For this comparison I took 13 films with (11-20) faces and calculated their surface energy and mean nearest-neighbour distance with PET-OMat-S, using UPET 0.3.1.

| crystal | crystal structure | film | surface energy (J/m²) | mean nearest-neighbour distance (Å) |
|---|---|---|---|---|
| Mo2N(11-20) | R-3m | 5.8 Å | 2.43 | 1.9987 |
| NbVC(11-20) | P3m1 | 7.5 Å | 2.91 | 2.0337 |
| Nb2C(11-20) | CdI2 type | 4.7 Å | 2.83 | 2.1070 |
| TaAlSiC(11-20) | R3m | 6.1 Å | 1.62 | 2.1212 |
| TaWN2(11-20) | P-6m2 | 8.7 Å | 2.01 | 2.1261 |
| CrAuS2(11-20) | R-3m | 7.1 Å | 0.59 | 2.3047 |
| CoNi(11-20) | R-3m | 3.7 Å | 2.45 | 2.3347 |
| Li4SeS(11-20) | R-3m | 4.2 Å | 0.41 | 2.3922 |
| AlCo(11-20) | R-3m | 9.4 Å | 1.86 | 2.4476 |
| NiTe(11-20) | NiAs type | 4.0 Å | 0.32 | 2.5238 |
| InAgSe2(11-20) | R-3m | 9.9 Å | 0.44 | 2.6985 |
| HfAl(11-20) | WC type | 10.7 Å | 1.37 | 2.8492 |
| CsK3Cl4(11-20) | R-3m | 6.9 Å | 0.22 | 3.1756 |

NbVC(11-20) has the highest surface energy here (2.91 J/m²), while CsK3Cl4(11-20) sits at the other end with 0.22 J/m². As a rule of thumb, the mean nearest-neighbour distance and the surface energy pull in opposite directions here: where the mean nearest-neighbour distance is larger, the surface energy tends to be lower. The tendency does not hold for CoNi(11-20) compared with TaAlSiC(11-20). Although the mean nearest-neighbour distance of CoNi(11-20) is larger (2.3347 Å against 2.1212 Å), its surface energy, 2.45 J/m², is higher than the 1.62 J/m² of TaAlSiC(11-20). A second exception involves AlCo(11-20) and CrAuS2(11-20): AlCo(11-20) has the larger mean nearest-neighbour distance (2.4476 Å against 2.3047 Å), yet its surface energy of 1.86 J/m² is higher than the 0.59 J/m² of CrAuS2(11-20). The mean nearest-neighbour distance barely separates CrAuS2(11-20) (2.3047 Å) from CoNi(11-20) (2.3347 Å). The surface energy does, at 0.59 J/m² against 2.45 J/m².